The following table gives 14 point defects in crystals that contain silicon together with their change in volume per atom and substitution energy, as obtained from r2SCAN calculations run in VASP.

| crystal | crystal structure | defect | change in volume (%) | substitution energy (eV) |
|---|---|---|---|---|
| SiC | P6_3mc | Cl-doped, cell of 32 atoms | 4.2 | 5.2 |
| CdSiP2 | I-42d | Sb-doped, cell of 32 atoms | 3.1 | 2.3 |
| TaSiC2 | P3m1 | As-doped, cell of 48 atoms | 2.6 | 1.6 |
| V3Si | Pm-3n | Sb-doped, cell of 32 atoms | 2.0 | 1.0 |
| Ag2SiTe3 | Cmc2_1 | Pb-doped, cell of 36 atoms | 1.6 | 0.5 |
| Al2SiO5 | Pnnm | Ga-doped, cell of 32 atoms | 1.2 | 3.3 |
| Si3C | P-4m2 | O-doped, cell of 32 atoms | 1.1 | −3.5 |
| Ta6SiGe | Pm-3 | Al-doped, cell of 32 atoms | 0.6 | 0.5 |
| FeSi | CsCl type | Ga-doped, cell of 32 atoms | 0.5 | 0.5 |
| Mo3Si | Pm-3n | As-doped, cell of 32 atoms | 0.4 | 1.1 |
| CaAl8Au4Si | P4mm | Pt-doped, cell of 28 atoms | −0.5 | −1.2 |
| NbSiAs | P4/nmm | V-doped, cell of 24 atoms | −1.3 | 0.8 |
| Si3Pb | P-4m2 | Al-doped, cell of 32 atoms | −1.6 | −0.6 |
| ZrSiS | P4/nmm | O-doped, cell of 24 atoms | −2.3 | −1.0 |

The change in volume per atom is largest for Cl-doped SiC (4.2 %) and smallest for O-doped ZrSiS (−2.3 %). A higher substitution energy and a larger change in volume per atom tend to go together in these crystals, even if not every crystal fits the pattern.

Not every pair follows this pattern. Compare V-doped NbSiAs and O-doped Si3C: V-doped NbSiAs has the higher substitution energy, 0.8 eV to −3.5 eV, and still its change in volume per atom, −1.3 %, is smaller than the 1.1 % of O-doped Si3C. The 3 crystals that contain carbon have a mean change in volume per atom of 2.6 %, while the rest average 0.3 %. The defects are taken as neutral. Their energies are given for atoms exchanged with the pure elements.